Point defects in crystals that contain nitrogen: distance to the site's neighbours and substitution energy

The following table gives the distance to the site's neighbours and substitution energy for 7 point defects in crystals that contain nitrogen. Every entry is the result of a MACE-MPA-0 calculation performed with MACE 0.3.16.

| crystal | crystal structure | defect | mean distance to neighbours (Å) | substitution energy (eV) |
|---|---|---|---|---|
| Si2N2O | Cmc2_1 | Ga-doped, cell of 30 atoms | 1.8758 | 2.62 |
| GaInAsN | R3m | C-doped, cell of 28 atoms | 2.0214 | 1.62 |
| Ti2InN | P6_3/mmc | O-doped, cell of 32 atoms | 2.1376 | -0.93 |
| TiN | rock salt | B-doped, cell of 32 atoms | 2.1539 | 1.92 |
| ScInN2 | Cm | O-doped, cell of 36 atoms | 2.2515 | -2.87 |
| Ta2NbN3 | P-6m2 | O-doped, cell of 24 atoms | 2.2561 | -0.36 |
| YSc2AlN4 | P2/m | Sr-doped, cell of 32 atoms | 2.4300 | 3.42 |

For these crystals, distance to the site's neighbours and substitution energy seem to vary independently of one another. The mean substitution energy is -0.73 eV for the 3 crystals that contain indium and 1.90 eV for all the others. Each defect is taken as neutral, and atoms are exchanged with the pure elements when computing its energy.